The table below lists the electron affinity, band gap, ionisation energy and surface energy of 9 films that contain tellurium, calculated with PBE in VASP.

```
crystal         crystal structure    film  electron affinity (eV)  band gap (eV)  ionisation energy (eV)  surface energy (J/m²)
Ge2Sb2Te5(010)                 Cm  12.2 Å                   4.054           0.53                   4.580                    0.1
Cd2TeS(11-20)                 R3m   4.4 Å                   3.658           2.04                   5.702                    0.2
P2Te3(010)                   Pnma   5.8 Å                   4.476           0.32                   4.793                    0.2
GeTe(11-20)                   R3m   8.5 Å                   4.067           0.63                   4.699                    0.2
CuTe2Br(010)               P2_1/c   9.6 Å                   5.205           0.22                   5.425                    0.3
MgTe(10-10)                P6_3mc   4.0 Å                   3.034           2.73                   5.762                    0.3
Ge4SnTe4S(010)                 Cm   6.3 Å                   4.235           0.66                   4.899                    0.3
Bi2TeO2(101)               I4/mmm   7.7 Å                   3.236           0.93                   4.162                    0.4
LaSbTe(100)                P4/nmm   8.8 Å                   4.240           0.19                   4.435                    0.6
```

- The largest band gap in the table belongs to MgTe(10-10), at 2.73 eV, while the smallest is that of LaSbTe(100), at 0.19 eV.
- A tendency can be observed for the band gap to be smaller in crystals whose electron affinity is larger, though not without exceptions.
- Compared with Ge2Sb2Te5(010), Ge4SnTe4S(010) has the larger electron affinity (4.235 eV against 4.054 eV) and nevertheless the larger band gap (0.66 eV against 0.53 eV), contrary to the tendency.